# Table of elastic constant C44, elastic constant C11 and elastic constant C33 for crystals that contain nitrogen

Calculations with PET-MAD-S 1.6 in UPET give the elastic constant C44, elastic constant C11 and elastic constant C33 of the 9 crystals that contain nitrogen listed below.

<table>
<tr><th>crystal</th><th>structure</th><th>C44 (GPa)</th><th>C11 (GPa)</th><th>C33 (GPa)</th></tr>
<tr><td>ZrTaN2</td><td>P-6</td><td>163</td><td>402.44</td><td>521</td></tr>
<tr><td>Mg2SiSnN4</td><td>I-4</td><td>136</td><td>226.57</td><td>204</td></tr>
<tr><td>ScInN2</td><td>P-4m2</td><td>71</td><td>230.58</td><td>168</td></tr>
<tr><td>TaNbN</td><td>P31m</td><td>115</td><td>348.33</td><td>330</td></tr>
<tr><td>Ti4CN2</td><td>I-4m2</td><td>137</td><td>418.34</td><td>419</td></tr>
<tr><td>MoN</td><td>NiAs type</td><td>130</td><td>462.90</td><td>520</td></tr>
<tr><td>ScGaAsN</td><td>P3m1</td><td>32</td><td>172.19</td><td>142</td></tr>
<tr><td>AlGa2In3AsN5</td><td>P3m1</td><td>54</td><td>204.73</td><td>265</td></tr>
<tr><td>Sc5Al3N8</td><td>P3m1</td><td>76</td><td>244.79</td><td>165</td></tr>
</table>

Of all entries, ZrTaN2 shows the highest elastic constant C44 and ScGaAsN the lowest elastic constant C44. The elastic constant C44 and the elastic constant C33 tend to rise together: a higher elastic constant C44 usually comes with a higher elastic constant C33. Compare Mg2SiSnN4 with TaNbN: a higher elastic constant C44 for Mg2SiSnN4 (136 GPa against 115 GPa) comes with a lower elastic constant C33 (204 GPa against 330 GPa). Averaged over the 3 crystals that contain scandium, the elastic constant C44 is 60 GPa. For the remaining crystals it is 122 GPa. Nearly the same elastic constant C44 does not mean the same elastic constant C33, as Mg2SiSnN4 (136 GPa, 204 GPa) and Ti4CN2 (137 GPa, 419 GPa) show.